In this exercise we look at 11 films that contain antimony. Their ionisation energy and band gap were calculated with PBEsol, using Quantum ESPRESSO 7.5, and are listed in the table.

| crystal | crystal structure | film | ionisation energy (eV) | band gap (eV) |
|---|---|---|---|---|
| Ga3SbP2(11-20) | P3m1 | 6.0 Å | 5.12 | 0.216 |
| KCdSb(100) | P4/nmm | 4.8 Å | 2.95 | 0.538 |
| AlSb(110) | zinc blende | 17.5 Å | 4.85 | 0.587 |
| AlBSbAs(11-20) | P3m1 | 3.8 Å | 5.10 | 0.719 |
| In2SbP(11-20) | R3m | 8.8 Å | 4.86 | 0.912 |
| GaInSbAs(11-20) | P3m1 | 8.6 Å | 4.91 | 1.049 |
| CaZn2Sb2(11-20) | P-3m1 | 4.4 Å | 4.61 | 1.272 |
| AlGa4Sb2As3(11-20) | R3m | 4.1 Å | 5.13 | 1.369 |
| Al5Sb4As(11-20) | R3m | 4.3 Å | 5.25 | 1.445 |
| Al2SbP(11-20) | R3m | 4.1 Å | 5.57 | 1.803 |
| TlSn2SbO6(010) | Amm2 | 5.8 Å | 5.65 | 2.652 |

On the whole, the band gap is larger where the ionisation energy is higher. Against this tendency, Ga3SbP2(11-20) has a higher ionisation energy than CaZn2Sb2(11-20) (5.12 eV against 4.61 eV) and still a smaller band gap (0.216 eV against 1.272 eV).